# Table of ionisation energy and band gap for films that contain potassium

Each row of the table is one of 10 films that contain potassium, with its ionisation energy and band gap as obtained from PBE0@PBE calculations in GPAW 26.7.0. The calculations start from structures that were relaxed earlier with PBEsol.

\begin{tabular}{lrrrr}
\hline
crystal & crystal structure & film & ionisation energy (eV) & band gap (eV) \\
\hline
KCl(001) & rock salt & 9.4 Å & 7.6 & 6.99 \\
RbKCl2(11-20) & R-3m & 11.3 Å & 7.1 & 6.32 \\
KBrO3(11-20) & – & 12 Å, O at the surface & 7.9 & 6.30 \\
CsK3Na2Br6(11-20) & – & 7 Å, Na at the surface & 7.3 & 5.72 \\
CsKBr2(11-20) & – & 7 Å, Cs at the surface & 6.7 & 5.70 \\
K2SBr2O5(11-20) & – & 12 Å, S at the surface & 7.6 & 5.15 \\
K2PtH4(100) & I4/mmm & 11.4 Å & 6.3 & 4.55 \\
K2S3(100) & Cmc2\_1 & 14.3 Å & 5.8 & 3.16 \\
KMgSb(10-10) & P6\_3mc & 8.3 Å & 3.3 & 1.96 \\
K4ZnAs2(11-20) & R-3m & 5.7 Å & 2.9 & 1.73 \\
\hline
\end{tabular}

In this table, a larger band gap mostly goes along with a higher ionisation energy. K2SBr2O5(11-20) and RbKCl2(11-20) are one counterexample. The band gap of RbKCl2(11-20) (6.32 eV) is larger than that of K2SBr2O5(11-20) (5.15 eV), but the ionisation energy of RbKCl2(11-20) (7.1 eV) is lower than that of K2SBr2O5(11-20) (7.6 eV). The 4 crystals that contain bromine have a mean band gap of 5.72 eV, against 4.12 eV for the rest.